## Formation energy, density and volume per atom in a set of crystals of four elements

The 10 crystals of four elements in the table below are compared by their formation energy, density and volume per atom, which were computed with VASP at the PBE level. The column for mean atomic mass follows from the formula alone and is therefore not a calculated result.

| crystal | formation energy (eV/atom) | density (g/cm³) | volume per atom (Å³) | mean atomic mass (u) |
|---|---|---|---|---|
| La3Ti2AlO9 (P-3m1) | -3.21 | 6.3 | 12.0 | 45.56 |
| Zr2HfNb2O10 (R-3m) | -2.96 | 7.2 | 10.8 | 47.12 |
| BaPbBr2F2 (R-3m) | -2.14 | 5.0 | 30.2 | 90.39 |
| Zr2Hf3CN4 (R3m) | -1.63 | 10.8 | 12.0 | 78.60 |
| LuAgPF (R3m) | -1.55 | 8.1 | 17.0 | 83.20 |
| Sc3BiTe4Se2 (Pm) | -1.05 | 5.3 | 31.6 | 101.22 |
| TiAlNiIr (P4mm) | -0.72 | 9.9 | 13.7 | 81.44 |
| Ti3W3SiGe2 (P-62m) | -0.38 | 10.2 | 15.6 | 96.50 |
| Bi5Sb3Te3Se3 (Cm) | -0.17 | 7.3 | 33.1 | 144.99 |
| CrAlInCu (P4mm) | 0.09 | 6.9 | 15.6 | 64.34 |

The volume per atom ranges from 10.8 Å³ for Zr2HfNb2O10, which has the smallest volume per atom, up to 33.1 Å³ for Bi5Sb3Te3Se3, which has the largest volume per atom. In most cases, the crystals with a larger volume per atom are also the ones whose mean atomic mass is higher, so the two properties tend to rise together. Not all crystals fit this pattern, as the case of LuAgPF and Ti3W3SiGe2 shows: the volume per atom of LuAgPF is larger (17.0 Å³ against 15.6 Å³), while its mean atomic mass is lower (83.20 u against 96.50 u).